## Lattice parameter a and density of crystals of the WC type that contain nitrogen

Below are lattice parameter a and density of 6 crystals of the WC type that contain nitrogen. We calculated them with CP2K 2026.2 at the rev-vdW-DF2 level. The mean atomic mass follows directly from each formula.

```
crystal  a (Å)  mean atomic mass (u)  density (g/cm³)
ScN       3.09                    29            4.195
NbN       2.96                    53            8.091
MoN       2.87                    55            8.934
InN       3.27                    64            7.831
TaN       2.93                    97           15.061
WN        2.85                    99           16.117
```

Crystals with a higher density mostly have a smaller lattice parameter a. InN breaks the pattern when set beside ScN. Its density is higher (7.831 g/cm³ against 4.195 g/cm³). Its lattice parameter a, however, is larger (3.27 Å against 3.09 Å).